### Computed values: density and shear modulus of crystals that contain zirconium

Below are the density and shear modulus of 8 crystals that contain zirconium. We calculated them with SevenNet-l3i5, using SevenNet.

```
crystal      structure  density (g/cm³)  shear modulus (GPa)
Zr2Hf2Si3Ge         Pm             8.09                58.85
Zr5CN4          I4/mmm             6.97               126.08
Ba3ZrSnPbO9       Amm2             6.94                77.52
ZrTa2Si9C12       P31m             5.08                89.32
Zr2S3O          Pmc2_1             5.06                50.87
Zr2TaSi9C12       P31m             4.45                76.88
ZrMoS8            P422             3.73                25.64
Ca4Zr4S11O          P1             3.40                30.61
```

On the whole, a crystal with a higher density also has a higher shear modulus. This is a tendency, not a law. Zr2Hf2Si3Ge and ZrTa2Si9C12 break the pattern. With 8.09 g/cm³ against 5.08 g/cm³, Zr2Hf2Si3Ge has the higher density. Its shear modulus of 58.85 GPa is lower than the 89.32 GPa of ZrTa2Si9C12.